Computed volume per atom and band gap for crystals of space group P-3m1

For 8 crystals of space group P-3m1, volume per atom and band gap were calculated with SG4, using VASP. The results are tabulated below.

| crystal | volume per atom (Å³) | band gap (eV) |
|---|---|---|
| Pt3SnTe8 | 25.088 | 0.00 |
| MgCdTe2 | 26.421 | 0.00 |
| PtSn3Te8 | 27.996 | 0.00 |
| ZnSnTe2 | 26.230 | 0.00 |
| MgZn2O3 | 9.611 | 1.80 |
| Ba2MgO3 | 16.532 | 2.00 |
| SrZn2As2 | 21.819 | 0.35 |
| SrZn2N2 | 13.240 | 0.53 |

Volume per atom ranges from 9.611 Å³ for MgZn2O3 to 27.996 Å³ for PtSn3Te8. In most pairs of crystals, the one with the larger band gap has the smaller volume per atom. Compare Ba2MgO3 and MgZn2O3: band gap is 2.00 eV and 1.80 eV, volume per atom is 16.532 Å³ and 9.611 Å³. So Ba2MgO3 has the larger band gap but the larger volume per atom. Averaged over the 4 crystals that contain tellurium, volume per atom is 26.434 Å³. Over the remaining crystals it is 15.300 Å³.